For 10 crystals that contain oxygen, the minimum direct gap and formation energy were calculated with PBE, using Quantum ESPRESSO 7.5, and the results are collected in the following table.

| crystal | minimum direct gap (eV) | formation energy (eV/atom) |
|---|---|---|
| MgTi2ZnO6 (R3) | 3.3 | -2.6725 |
| Mg3ZnO4 (P4/mmm) | 3.3 | -2.3386 |
| LaMg2TaO6 (C2/m) | 3.3 | -2.8309 |
| MgGaInO4 (R3m) | 2.1 | -1.9643 |
| K3Ta2NbO9 (P-3m1) | 2.1 | -2.6159 |
| ZrSi3O8 (C2/m) | 3.0 | -2.6437 |
| Ba2SrZr3O9 (Amm2) | 3.5 | -3.2763 |
| Ag3PO4 (P-43n) | 0.3 | -1.0306 |
| BaZnO2 (P3_121) | 2.4 | -2.0174 |
| Ba3CdP2O (P4/mmm) | 0.6 | -1.2269 |

On the whole, the crystals with the larger minimum direct gap are those with the lower formation energy. Not every pair follows this pattern. For Mg3ZnO4 the minimum direct gap is 3.3 eV and for ZrSi3O8 it is 3.0 eV, so Mg3ZnO4 has the larger minimum direct gap, yet the formation energy of Mg3ZnO4, -2.3386 eV/atom, is higher than the -2.6437 eV/atom of ZrSi3O8.